I calculated the band gap and effective electron mass of 7 crystals of space group Cm with r2SCAN+D3(BJ)-ATM in the unnamed plane-wave code, and the table below lists the results. Geometries: relaxed earlier with r2SCAN, then kept fixed for these calculations. A caveat: calculations of this kind don't show which of these crystals can be made, and a few exist only in theory.

| crystal | band gap (eV) | electron mass (mₑ) |
|---|---|---|
| La2SiGeO7 | 4.9 | 0.55 |
| Ga6Sb4AsP | 0.4 | 0.04 |
| Zn4Cd2Te3S3 | 1.0 | 0.14 |
| Sc2SiGeO7 | 5.0 | 2.17 |
| Ga2SiGeO7 | 3.6 | 0.35 |
| Al2SiGeO7 | 4.6 | 0.46 |
| In2SiGeO7 | 3.2 | 0.32 |

Every crystal takes the same place in the ranking by effective electron mass as in the ranking by band gap. The band gap runs from 0.4 eV for Ga6Sb4AsP up to 5.0 eV for Sc2SiGeO7. Replacing one element by the next in its group, Al2SiGeO7 4.6 eV, Ga2SiGeO7 3.6 eV, In2SiGeO7 3.2 eV, lowers the band gap each time.